Below you'll find volume per atom and density for 12 crystals of space group P-3m1 that contain sulfur. These are calculated values (PBEsol, run in VASP). The mean atomic mass column comes straight from the formula, not from the calculations.

```
crystal    volume per atom (Å³)  density (g/cm³)  mean atomic mass (u)
ZnPb2SeS2                22.906            7.526                 103.8
P3Se2S                   17.419            4.495                  47.2
Ge6SeS5                  19.409            4.813                  56.3
Lu2SO2                   15.128            9.088                  82.8
NiGeS2                   15.257            5.318                  48.9
Cd3SO2                   15.113            7.349                  66.9
Ta2SnPbS4                20.814            8.138                 102.0
Ge3Se2S                  20.660            5.464                  68.0
Ce2SO2                   17.609            6.493                  68.9
Zr2HfS6                  18.380            5.554                  61.5
Cd3Se2S                  21.522            6.780                  87.9
Sn3Se2S                  25.438            5.942                  91.0
```

- The density ranges from 4.495 g/cm³ for P3Se2S up to 9.088 g/cm³ for Lu2SO2.
- Crystals with a higher density mostly have a higher mean atomic mass as well, though not in every case.
- Cd3SO2 doesn't fit that tendency. Its density is higher than that of Sn3Se2S (7.349 g/cm³ against 5.942 g/cm³), yet its mean atomic mass is lower (66.9 u against 91.0 u).
- The explanation for Sn3Se2S being less dense than Cd3SO2, despite its heavier atoms, is space. Each atom in Sn3Se2S takes up 25.438 Å³, compared with 15.113 Å³ in Cd3SO2, and density is mean atomic mass over volume per atom.
- Split the table by whether the crystals contain oxygen: the 3 that do average 7.643 g/cm³ in density, the others 6.003 g/cm³.